Work function, density of states near the Fermi level and net spin moment per atom across films that contain manganese

Here are 16 films that contain manganese with their work function, density of states near the Fermi level and net spin moment per atom. The values come from PBEsol calculations run in VASP. Before these calculations, the structures had been relaxed with PBE, which is another method.

```
crystal        crystal structure                    film  work function (eV)  DOS within 0.2 eV of the Fermi level (states/eV per atom)  net moment per atom (μB)
MnO2(100)                 rutile                  11.1 Å               6.910                                                      0.280                       1.0
MnP(001)                    Pnma                   8.8 Å               4.997                                                      0.657                       0.9
MnNi2Ge2(001)               Cmcm                  14.9 Å               4.804                                                      0.580                       0.7
MnAlNiSi(110)              F-43m                   8.0 Å               4.676                                                      0.419                       0.4
Mn2GaHg(101)                   –  9 Å, Hg at the surface               4.664                                                      0.780                       1.6
MnAlCoCu(110)               P4mm                   8.3 Å               4.661                                                      0.601                       1.1
MnAl2Cu(110)              P4/mmm                   6.0 Å               4.650                                                      0.527                       0.7
MnGa(101)                      –  9 Å, Ga at the surface               4.620                                                      0.693                       1.4
MnNiAs(110)         half-Heusler                  10.0 Å               4.530                                                      0.389                       1.3
Mn3Sn(0001)             P6_3/mmc                   8.6 Å               4.500                                                      1.117                       1.8
MnSi(001)                  P2_13                   4.5 Å               4.480                                                      0.657                       1.1
Mn2ZnAl(110)              P4/mmm                   7.7 Å               4.451                                                      0.888                       1.5
MnFe2Ni(110)                Pmmm                   4.1 Å               4.307                                                      1.133                       2.5
Mn2Al5(100)               P4/mbm                   8.8 Å               4.163                                                      0.571                       0.7
CsMn2P2(101)              I4/mmm                  11.1 Å               3.762                                                      0.587                       0.9
Mn2As(001)                P4/nmm                  12.6 Å               3.649                                                      1.058                       1.7
```

Of all the crystals listed, MnFe2Ni(110) has the largest net spin moment per atom and MnAlNiSi(110) the smallest net spin moment per atom: 2.5 μB and 0.4 μB, respectively. Broadly, the crystals with a higher density of states near the Fermi level are the ones with a larger net spin moment per atom, though there are exceptions. MnP(001) doesn't fit that tendency. Its density of states near the Fermi level is higher than that of MnNiAs(110) (0.657 states/eV per atom against 0.389 states/eV per atom), yet its net spin moment per atom is smaller (0.9 μB against 1.3 μB). The 5 crystals that contain aluminium have a mean net spin moment per atom of 0.9 μB. The rest come to 1.4 μB.